Minimum direct gaps of crystals of three elements

For 15 crystals of three elements, minimum direct gaps were computed using TPSS in VASP, and the results are collected below. Relaxation of the structures was done separately, with r2SCAN, before the runs listed here. The mean atomic mass is not a calculated result. It follows directly from the formula.

| crystal | minimum direct gap (eV) | mean atomic mass (u) |
|---|---|---|
| Si5GeN8 (Pm) | 4.38 | 23 |
| Al3InO6 (Cm) | 3.63 | 29 |
| Si7PbC8 (Pm) | 0.97 | 31 |
| ScGa3O6 (Cm) | 2.94 | 35 |
| LiInO2 (I4_1/amd) | 2.64 | 38 |
| NbAsO4 (P-1) | 2.34 | 39 |
| WSO6 (Cmmm) | 1.14 | 39 |
| K4ZnP2 (C222_1) | 1.37 | 41 |
| Si5GeSn2 (Cmm2) | 0.25 | 56 |
| Zn3SeS2 (P3m1) | 1.75 | 57 |
| HfWO4 (P2_1) | 0.29 | 71 |
| InAgS2 (I-42d) | 0.55 | 72 |
| PtSnS4 (P-4m2) | 1.70 | 74 |
| Zn2Cd3Se5 (R3m) | 0.82 | 86 |
| Cd4Te3Se (R3m) | 0.55 | 114 |

Sorting by minimum direct gap puts the crystals roughly, but not strictly, in order of falling mean atomic mass. Not every pair fits. Zn3SeS2 has 1.75 eV for the minimum direct gap and Si7PbC8 has 0.97 eV, but the mean atomic mass of Zn3SeS2 (57 u) is higher than that of Si7PbC8 (31 u).

Compare PtSnS4 with Si5GeSn2 as well. The minimum direct gap of PtSnS4 is larger (1.70 eV vs 0.25 eV), while the mean atomic mass of PtSnS4 is higher (74 u vs 56 u). The minimum direct gap ranges from 0.25 eV for Si5GeSn2 to 4.38 eV for Si5GeN8.